The following table gives the net spin moments per atom of 12 crystals that contain gadolinium, as calculated with PBEsol in PySCF. The atomic positions and cell shapes were taken from an earlier relaxation with PBE. The mean atomic mass given in the table was not a result of the calculations but followed directly from the chemical formula.

| crystal | structure | net moment per atom (μB) | mean atomic mass (u) |
|---|---|---|---|
| GdY2SbC | P4/mmm | 1.5 | 93.77 |
| GdGaGe | P-6m2 | 2.4 | 99.87 |
| GdMn2Sb2 | P-3m1 | 3.1 | 102.13 |
| GdCuSn | P6_3mc | 2.4 | 113.17 |
| Gd3SbC | Pm-3m | 4.4 | 121.10 |
| GdAgHgPt | F-43m | 1.8 | 165.20 |
| GdCdHgPt | F-43m | 1.8 | 166.33 |
| LaGdPt2Bi2 | P-4m2 | 1.2 | 184.05 |
| GdPtBi | half-Heusler | 2.3 | 187.10 |
| GdTlHg | P6_3/mmc | 2.6 | 187.41 |
| GdHgPb | P6_3/mmc | 2.4 | 188.35 |
| GdTl3 | Cu3Au type | 1.8 | 192.60 |

Among these crystals, LaGdPt2Bi2 had the smallest net spin moment per atom (1.2 μB) and Gd3SbC the largest (4.4 μB). The net spin moment per atom did not follow the mean atomic mass in any recognizable way among these crystals.

The mean atomic mass was almost equal for LaGdPt2Bi2 (184.05 u) and GdTlHg (187.41 u), whereas the net spin moment per atom was 1.2 μB for the former and 2.6 μB for the latter. Averaged over the 3 crystals that contain antimony, the net spin moment per atom was 3.0 μB, compared with 2.1 μB for the remaining crystals.